**Point defects in crystals that contain vanadium: maximum shift of a host atom, outward shift of the neighbours and defect formation energy**

Here we look at 13 point defects in crystals that contain vanadium. Their maximum shift of a host atom, outward shift of the neighbours and defect formation energy were calculated with PBEsol in VASP and are given in the table.

| crystal | crystal structure | defect | max. shift of a host atom (Å) | mean outward shift of neighbours (Å) | defect formation energy (eV) |
|---|---|---|---|---|---|
| TaVO5 | P4/nmm | V vacancy, cell of 27 atoms | 0.33 | -0.2 | 16.200 |
| VF2 | rutile | F vacancy, +0.5% biaxial strain in the (001) plane, cell of 23 atoms | 0.12 | -0.1 | 5.639 |
| HfV2 | cubic Laves | V-on-Hf antisite, cell of 24 atoms | 0.08 | -0.1 | 0.538 |
| TiVO4 | Cmmm | V-on-Ti antisite, cell of 24 atoms | 0.05 | 0.0 | 1.859 |
| MgVCrO4 | Imma | Cr-on-V antisite, cell of 28 atoms | 0.03 | 0.0 | 0.909 |
| TaV4Mo | F-43m | V-on-Ta antisite, cell of 24 atoms | 0.03 | 0.0 | 0.734 |
| VCoNiSi3 | R3m | Co-on-Si antisite (next to 3 Co and 1 Ni), cell of 24 atoms | 0.21 | 0.0 | 2.108 |
| Sr3VMnO8 | R3m | Sr vacancy (site 1 of 3), cell of 25 atoms | 0.27 | 0.1 | 7.019 |
| NbVC | P3m1 | Nb vacancy, cell of 26 atoms | 0.06 | 0.1 | 4.518 |
| V2SiS2N2 | P-6m2 | S vacancy, cell of 27 atoms | 0.38 | 0.1 | 2.452 |
| VFe2Sn | Heusler | Sn-on-Fe antisite, cell of 32 atoms | 0.15 | 0.1 | 3.368 |
| VO2 | Pnma | O vacancy (2-fold site), cell of 23 atoms | 0.29 | 0.2 | 1.873 |
| Ta3VO10 | P-4 | Ta vacancy (6-fold site), cell of 27 atoms | 1.02 | 0.4 | 18.107 |

On the whole, the maximum shift of a host atom goes up with the defect formation energy: where the defect formation energy is higher, the maximum shift of a host atom tends to be larger too. The F vacancy in VF2 and the O vacancy in VO2 go against this. Although the F vacancy in VF2 has the higher defect formation energy of the two, 5.639 eV against 1.873 eV, its maximum shift of a host atom is smaller, 0.12 Å against 0.29 Å.